Calculated net spin moments per atom of crystals that contain iridium

For 14 crystals that contain iridium, the table shows the net spin moments per atom. These were obtained from r2SCAN calculations in VASP 6.6.1. The crystal structures had been relaxed with PBE+U before these calculations. The mean atomic mass is not a result of the calculations. It follows from the formula.

```
crystal,mean atomic mass (u),net moment per atom (μB)
CoPtIr2O6 (P2/m),73.44,0.01
Ba2VIrO6 (Fm-3m),61.38,0.00
Sr4CrIr3O12 (P-1),58.56,0.25
Ba3V2IrO9 (P6_3/mmc),56.67,0.00
Mg2Co2Ir2O9 (P-3c1),46.33,0.13
CoIr3O6 (Cmmm),73.16,0.26
NaCoIrO4 (P4_122),48.31,0.40
Sr3MnIrO6 (R-3c),55.09,0.36
Sr4NiIrO8 (Cmmm),52.10,0.00
SrMn3Ir4O12 (Im-3),60.67,0.55
Mg2NiIrO6 (P2_1/c),39.55,0.29
Ba3FeIr2O9 (P6_3/mmc),66.42,0.00
NiIrO4 (Cmmm),52.48,0.24
Ba3MnIrO6 (R-3c),68.65,0.36
```

The mean net spin moment per atom is 0.42 μB for the 3 crystals that contain manganese. It is 0.14 μB for the remaining crystals. The data give no clear trend between the net spin moment per atom and the mean atomic mass.